### Crystals of space group Pm-3m that contain oxygen: mean nearest-neighbour distance and density

For 6 crystals of space group Pm-3m that contain oxygen, the table gives mean nearest-neighbour distance and density as calculated with optB88-vdW in VASP. Mean atomic masses are taken from the formula and are not results of the calculations.

```
crystal,mean atomic mass (u),mean nearest-neighbour distance (Å),density (g/cm³)
Sr3PbO,97.21,2.7945,5.9
Ba3PbO,127.04,2.9814,6.3
Ba3GaO,99.54,2.9282,5.2
Sr3GaO,69.72,2.7694,4.3
Ca3GaO,41.19,2.5766,3.2
Ca3PbO,68.69,2.6154,5.1
```

With 2.9814 Å, Ba3PbO has the largest mean nearest-neighbour distance in the table, while Ca3GaO has the smallest, 2.5766 Å. Every crystal keeps its place whether the table is sorted by mean nearest-neighbour distance or by mean atomic mass.